VASP was used to calculate the distance to the site's neighbours, density of states near the Fermi level and change in volume per atom of 11 point defects in crystals that contain silicon with r2SCAN, and the results were entered in the table.

| crystal | crystal structure | defect | mean distance to neighbours (Å) | DOS within 0.4 eV of the Fermi level (states/eV per atom) | change in volume (%) |
|---|---|---|---|---|---|
| Ta2W3Si8Ge2 | Fmm2 | 25% Bi | 2.7485 | 0.24 | 2.671 |
| NiSi | Pmmn | Al-doped, cell of 32 atoms | 2.4163 | 0.23 | 0.276 |
| Si5Ge2C3 | R3m | 16.7% B | 1.9780 | 0.15 | 1.359 |
| Hf2SiAs3 | P-4m2 | Ge-doped, cell of 24 atoms | 2.6859 | 0.28 | -0.273 |
| ZrTiSi4 | F222 | Ta-doped, cell of 36 atoms | 2.7131 | 0.32 | -1.298 |
| TiWSi2 | P-6m2 | 25% Ga | 2.8353 | 0.53 | 1.212 |
| Si3Ge4Sn2C | Imm2 | 25% Bi | 2.6898 | 0.14 | 8.263 |
| CaSi2 | R-3m | Ga-doped, cell of 24 atoms | 2.4116 | 0.13 | 0.852 |
| YRu2Si2 | I4/mmm | La-doped, cell of 25 atoms | 3.2521 | 0.46 | 1.445 |
| VSi2 | P6_422 | 16.7% Ti | 2.5974 | 0.39 | 1.895 |
| PtSi | Pnma | 6.25% Zr | 2.7670 | 0.28 | 1.397 |

Of the crystals listed, TiWSi2 with 25% Ga had the highest density of states near the Fermi level, 0.53 states/eV per atom, and Ga-doped CaSi2 had the lowest density of states near the Fermi level, 0.13 states/eV per atom. A larger distance to the site's neighbours mostly went together with a higher density of states near the Fermi level. An exception was Ta2W3Si8Ge2 with 25% Bi: its distance to the site's neighbours of 2.7485 Å was larger than the 2.5974 Å of VSi2 with 16.7% Ti, yet its density of states near the Fermi level, 0.24 states/eV per atom, was lower than that of VSi2 with 16.7% Ti, 0.39 states/eV per atom. The distance to the site's neighbours was almost equal for Ta-doped ZrTiSi4 (2.7131 Å) and Si3Ge4Sn2C with 25% Bi (2.6898 Å), whereas the density of states near the Fermi level was distinctly different (0.32 states/eV per atom and 0.14 states/eV per atom).